Substitution energy and density of states near the Fermi level calculated for cadmium-doped crystals that contain silicon

For 11 cadmium-doped crystals that contain silicon, the substitution energy and density of states near the Fermi level are given in the following table. The values were obtained from calculations with PBEsol in VASP.

```
crystal     crystal structure                                                                defect  substitution energy (eV)  DOS within 0.4 eV of the Fermi level (states/eV per atom)
Ga4SiPb                   R3m                                            Cd-doped, cell of 24 atoms                     −0.07                                                      0.404
La2CuAgSi2              P-6m2                                            Cd-doped, cell of 24 atoms                      0.18                                                      0.700
Li2Si                    R-3m                                            Cd-doped, cell of 24 atoms                      0.26                                                      0.195
Sc2AlSi2               P4/mbm                                            Cd-doped, cell of 30 atoms                      0.41                                                      0.363
SrAl2Si2                P-3m1                                            Cd-doped, cell of 30 atoms                      0.62                                                      0.187
Hf2ZnCuSi4              P-4m2                                            Cd-doped, cell of 32 atoms                      1.05                                                      0.175
SrAuSi3                  I4mm  Cd-doped, +0.75% biaxial strain in the (001) plane, cell of 45 atoms                      1.45                                                      0.251
TiPd2WSi4              P4/mmm                                            Cd-doped, cell of 32 atoms                      1.88                                                      0.458
Pd2Si                  I4/mmm   Cd-doped, +1.5% biaxial strain in the (001) plane, cell of 24 atoms                      2.07                                                      0.475
ReSi                    P2_13                                            Cd-doped, cell of 32 atoms                      2.45                                                      0.584
PdPtSi2                P2_1/m     Cd-doped, −3% biaxial strain in the (010) plane, cell of 32 atoms                      3.03                                                      0.260
```

The density of states near the Fermi level ranges from 0.175 states/eV per atom for Cd-doped Hf2ZnCuSi4 to 0.700 states/eV per atom for Cd-doped La2CuAgSi2. The density of states near the Fermi level does not follow the substitution energy in any clear way for the crystals listed here. The defects are neutral, and their energies are given for atoms exchanged with the pure elements.